The table holds 10 films with (100) faces. It lists their mean nearest-neighbour distance and maximum atomic spin moment. VASP 6.6.1 was used to compute these with PBEsol.

| crystal | crystal structure | film | mean nearest-neighbour distance (Å) | max. spin moment of an atom (μB) |
|---|---|---|---|---|
| Nd2CuO4(100) | I4/mmm | 3.9 Å | 2.0793 | 2.7 |
| Nb2MnCrP2(100) | Pmn2_1 | 3.5 Å | 2.3449 | 0.9 |
| VMnAs(100) | P4/nmm | 3.6 Å | 2.3792 | 2.5 |
| MnAs(100) | Pnma | 10.8 Å | 2.3848 | 3.2 |
| TiMnSi2(100) | Pmn2_1 | 3.8 Å | 2.4110 | 2.0 |
| CeZnSbO(100) | P4/nmm | 6.1 Å | 2.4250 | 0.8 |
| FeNi3(100) | I4/mmm | 5.2 Å | 2.4258 | 3.0 |
| NiCu(100) | – | 8 Å, Cu at the surface | 2.4302 | 0.3 |
| MnGaNi2(100) | I4/mmm | 5.6 Å | 2.4400 | 3.8 |
| AlCo2Pt(100) | I4/mmm | 9.1 Å | 2.5025 | 1.4 |

AlCo2Pt(100) has the largest mean nearest-neighbour distance in the table, at 2.5025 Å. Nd2CuO4(100) has the smallest, at 2.0793 Å. Knowing the maximum atomic spin moment does not help to predict the mean nearest-neighbour distance for these crystals.